**Summary of elastic constant C44 and volume per atom for crystals that contain sulfur**

The following table gives the elastic constant C44 and volume per atom of 13 crystals that contain sulfur, as calculated in UPET with PET-OMat-S.

| crystal | structure | C44 (GPa) | volume per atom (Å³) |
|---|---|---|---|
| Hg2TeS | R-3m | 15.5 | 25.36 |
| Mg4Cd4Se3S5 | R3m | 14.6 | 26.00 |
| ZrSiS | P4/nmm | 87.9 | 17.13 |
| Mg6TeSe4S | P3m1 | 12.6 | 27.44 |
| Zn3Hg3TeSe3S2 | P31m | 17.1 | 26.73 |
| MgCdC2S6 | R-3 | 12.7 | 19.80 |
| ZnPb3S4 | R-3m | 18.2 | 24.17 |
| MgZn5Se2S4 | P3m1 | 22.7 | 21.80 |
| GaCo3SnS2 | R-3m | 55.0 | 14.87 |
| Mg2HgTe2S | P3m1 | 13.5 | 31.21 |
| Mn3SeS2 | I-4m2 | 26.0 | 23.67 |
| K2S | antifluorite | 7.5 | 34.74 |
| MgS | zinc blende | 28.4 | 23.10 |

At the upper end of the elastic constant C44 values is ZrSiS, with 87.9 GPa. At the lower end is K2S, with 7.5 GPa. In most cases, a larger volume per atom goes together with a lower elastic constant C44. One exception: Zn3Hg3TeSe3S2 has a larger volume per atom than MgCdC2S6 (26.73 Å³ against 19.80 Å³), while the elastic constant C44 of Zn3Hg3TeSe3S2 is higher (17.1 GPa against 12.7 GPa).